Crystals of space group P-4m2 compared by band gap and Young's modulus

Using VASP 6.6.1, the band gap and Young's modulus of 9 crystals of space group P-4m2 were calculated with PBE. The results are set out in the table below.

```
crystal     band gap (eV)  Young's modulus (GPa)
InCuTe2              0.00                     50
HgCdTe2              0.00                     35
SnC3                 0.24                    311
Rb3K3Cu2O2           0.24                     24
Cu3Ag3N2             0.51                     65
ScInN2               1.20                    121
NaLi2AgSe2           1.23                     36
CdZnS2               1.36                     63
NaLi2AgS2            1.61                     39
```

Among the crystals listed, 3 contain copper. Their band gap averages 0.25 eV, compared with 0.94 eV for the others. In this table, Young's modulus and band gap show no clear relation to each other.

Calculations with PBE generally underestimate band gaps compared with measurement.